# Distance to the site's neighbours, substitution energy and change in volume per atom calculated for molybdenum-doped crystals that contain oxygen

The table below gives the distance to the site's neighbours, substitution energy and change in volume per atom of 7 molybdenum-doped crystals that contain oxygen. All values were obtained from PBEsol calculations carried out in VASP 6.6.1.

```
crystal    crystal structure                      defect  mean distance to neighbours (Å)  substitution energy (eV)  change in volume (%)
In3BiO6                   R3  Mo-doped, cell of 30 atoms                             2.09                      0.90                -1.004
Ba2TaRuO6              Fm-3m  Mo-doped, cell of 40 atoms                             1.97                      2.84                -0.646
LiNbO2              P6_3/mmc  Mo-doped, cell of 32 atoms                             2.12                      3.02                -0.517
GaInO3                   R32  Mo-doped, cell of 40 atoms                             2.10                      0.91                -0.408
GaIn3O6                   R3  Mo-doped, cell of 40 atoms                             2.08                      0.90                -0.246
NbAsO5                P4/nmm  Mo-doped, cell of 28 atoms                             1.78                     -1.89                 1.540
Sr3V2O8                 R-3m  Mo-doped, cell of 26 atoms                             1.81                      3.12                 2.054
```

The data show no consistent trend linking the distance to the site's neighbours to the substitution energy. Values of the substitution energy range from -1.89 eV for Mo-doped NbAsO5 to 3.12 eV for Mo-doped Sr3V2O8. Only neutral defects are considered, and atoms are taken from or returned to the pure elements.